Crystals that contain rubidium: Debye temperature, density, mean nearest-neighbour distance and elastic constant C12

The table lists the Debye temperature, density, mean nearest-neighbour distance and elastic constant C12 of 14 crystals that contain rubidium, which we calculate with PBEsol in VASP.

| crystal | structure | elastic Debye temperature (K) | density (g/cm³) | mean nearest-neighbour distance (Å) | C12 (GPa) |
|---|---|---|---|---|---|
| Rb2TaNbO6 | P4/mmm | 604 | 6.876 | 2.179 | 84.31 |
| RbNbO3 | cubic perovskite | 648 | 5.761 | 2.180 | 83.55 |
| RbLaSn2O6 | P4/mmm | 506 | 6.830 | 2.194 | 81.74 |
| RbLuS2 | R-3m | 271 | 5.321 | 2.832 | 24.50 |
| CsRbMgSe2 | P-4m2 | 162 | 3.852 | 3.007 | 23.93 |
| RbCaF3 | cubic perovskite | 365 | 3.460 | 2.405 | 21.87 |
| Rb2KTaO8 | I-42m | 229 | 4.493 | 1.857 | 20.18 |
| RbSr2AsI2 | P-6m2 | 172 | 4.275 | 3.319 | 18.21 |
| RbCdP | P4/nmm | 212 | 4.740 | 2.945 | 14.07 |
| RbBrO3 | R3m | 231 | 4.017 | 1.949 | 12.87 |
| Rb3As | P6_3/mmc | 118 | 3.288 | 3.495 | 12.19 |
| Rb2SeCl6 | Fm-3m | 173 | 3.103 | 2.653 | 9.87 |
| Rb2NaYCl6 | Fm-3m | 210 | 2.792 | 2.832 | 8.86 |
| RbBr | rock salt | 138 | 3.421 | 3.424 | 4.15 |

Of all crystals listed, RbNbO3 shows the highest Debye temperature, at 648 K, while Rb3As shows the lowest, at 118 K. The Debye temperature and the mean nearest-neighbour distance run in opposite directions, with a higher Debye temperature generally going with a smaller mean nearest-neighbour distance. Compared with Rb2KTaO8, RbLaSn2O6 has a higher Debye temperature (506 K against 229 K) but a larger mean nearest-neighbour distance (2.194 Å against 1.857 Å), contrary to the trend. For the 5 crystals that contain oxygen, we find a mean Debye temperature of 444 K. The remaining crystals average 202 K. Close agreement in Debye temperature, 172 K for RbSr2AsI2 and 173 K for Rb2SeCl6, comes with a clear difference in mean nearest-neighbour distance, 3.319 Å and 2.653 Å.